### Computed values of effective electron mass and minimum direct gap for crystals that contain zinc

Calculated values of the effective electron mass and minimum direct gap are given below for 11 crystals that contain zinc. They were obtained with LDA, using VASP. Relaxation of the crystal structures had been carried out with r2SCAN before the present calculations were made. The mean atomic mass given in the table is not a result of the calculations but follows directly from the formula.

| crystal | structure | mean atomic mass (u) | electron mass (mₑ) | minimum direct gap (eV) |
|---|---|---|---|---|
| ZnGa2SnN4 | I-42m | 47 | 0.10 | 0.7 |
| Zn2SiSnO6 | R3 | 37 | 0.26 | 2.2 |
| Zn8Te7Se | Pmm2 | 93 | 0.08 | 0.8 |
| ZnCO3 | R-3c | 25 | 0.68 | 4.6 |
| ZnAlAsS | R3m | 50 | 0.15 | 1.1 |
| Zn4Te2SeS | P3m1 | 78 | 0.08 | 0.3 |
| Zn4SiGeO8 | P3m1 | 35 | 0.29 | 1.9 |
| MgZn4O5 | I-4m2 | 37 | 0.19 | 1.0 |
| Ba2ZnGe2O7 | P-42_1m | 50 | 0.37 | 3.3 |
| Zn3HgSe2S2 | Cm | 77 | 0.06 | 0.3 |
| Zn2AlAgTe4 | I-42m | 97 | 0.08 | 0.9 |

A tendency is seen for the effective electron mass to increase with the minimum direct gap: crystals with a larger minimum direct gap mostly show a larger effective electron mass. The tendency does not hold for Zn2AlAgTe4 and ZnGa2SnN4. Here Zn2AlAgTe4 has the larger minimum direct gap (0.9 eV, against 0.7 eV for ZnGa2SnN4), but its effective electron mass, 0.08 mₑ, is smaller than the 0.10 mₑ found for ZnGa2SnN4.